Crystals that contain nitrogen compared by volume per atom, formation energy and density

Tabulated are calculated volume per atom, formation energy and density (PET-OMat-S, UPET) for 11 crystals that contain nitrogen. Mean atomic masses derive from the chemical formulas, not from the calculations.

```json
[
  {"crystal": "Sc3Al3In2N8", "structure": "C2/m", "volume per atom (Å³)": 10.9, "mean atomic mass (u)": 34.8, "formation energy (eV/atom)": -1.0117, "density (g/cm³)": 5.3},
  {"crystal": "TiVN2", "structure": "P-3m1", "volume per atom (Å³)": 9.2, "mean atomic mass (u)": 31.7, "formation energy (eV/atom)": -1.4033, "density (g/cm³)": 5.7},
  {"crystal": "HfNb2N3", "structure": "P4/mmm", "volume per atom (Å³)": 11.3, "mean atomic mass (u)": 67.7, "formation energy (eV/atom)": -1.2305, "density (g/cm³)": 10.0},
  {"crystal": "VN", "structure": "zinc blende", "volume per atom (Å³)": 11.0, "mean atomic mass (u)": 32.5, "formation energy (eV/atom)": -0.8887, "density (g/cm³)": 4.9},
  {"crystal": "ScAlN2", "structure": "Pm", "volume per atom (Å³)": 10.0, "mean atomic mass (u)": 25.0, "formation energy (eV/atom)": -1.5306, "density (g/cm³)": 4.1},
  {"crystal": "Hf3NbN4", "structure": "Pm-3m", "volume per atom (Å³)": 11.5, "mean atomic mass (u)": 85.6, "formation energy (eV/atom)": -1.5943, "density (g/cm³)": 12.4},
  {"crystal": "ZrWN", "structure": "P3m1", "volume per atom (Å³)": 14.0, "mean atomic mass (u)": 96.4, "formation energy (eV/atom)": -0.6725, "density (g/cm³)": 11.4},
  {"crystal": "Ta3W2MoN6", "structure": "P3", "volume per atom (Å³)": 11.2, "mean atomic mass (u)": 90.9, "formation energy (eV/atom)": -0.7837, "density (g/cm³)": 13.5},
  {"crystal": "In2SbN", "structure": "R3m", "volume per atom (Å³)": 24.7, "mean atomic mass (u)": 91.4, "formation energy (eV/atom)": 0.2790, "density (g/cm³)": 6.2},
  {"crystal": "Hf3W5N8", "structure": "Pmm2", "volume per atom (Å³)": 10.7, "mean atomic mass (u)": 97.9, "formation energy (eV/atom)": -0.7108, "density (g/cm³)": 15.2},
  {"crystal": "Al5C3N", "structure": "P6_3mc", "volume per atom (Å³)": 11.5, "mean atomic mass (u)": 20.5, "formation energy (eV/atom)": -0.3875, "density (g/cm³)": 3.0}
]
```

The density ranges from 3.0 g/cm³ for Al5C3N to 15.2 g/cm³ for Hf3W5N8. A higher mean atomic mass tends to go with a higher density. Counter to this, the density of ZrWN (11.4 g/cm³) is lower than that of Ta3W2MoN6 (13.5 g/cm³), although ZrWN has the higher mean atomic mass (96.4 u against 90.9 u). The lower density of ZrWN relative to Ta3W2MoN6, despite heavier atoms, follows from its larger volume per atom: 14.0 Å³ against 11.2 Å³. Likewise, the higher mean atomic mass of In2SbN relative to Hf3NbN4 (91.4 u vs. 85.6 u) coincides with a lower density (6.2 g/cm³ vs. 12.4 g/cm³). More room per atom (24.7 Å³, against 11.5 Å³ for Hf3NbN4) makes In2SbN the less dense crystal, despite its heavier atoms. A mean density of 13.4 g/cm³ holds for the 3 crystals that contain tungsten, compared with 6.5 g/cm³ for the others. The mean atomic mass barely separates Ta3W2MoN6 (90.9 u) from In2SbN (91.4 u), whereas the density does: 13.5 g/cm³ against 6.2 g/cm³.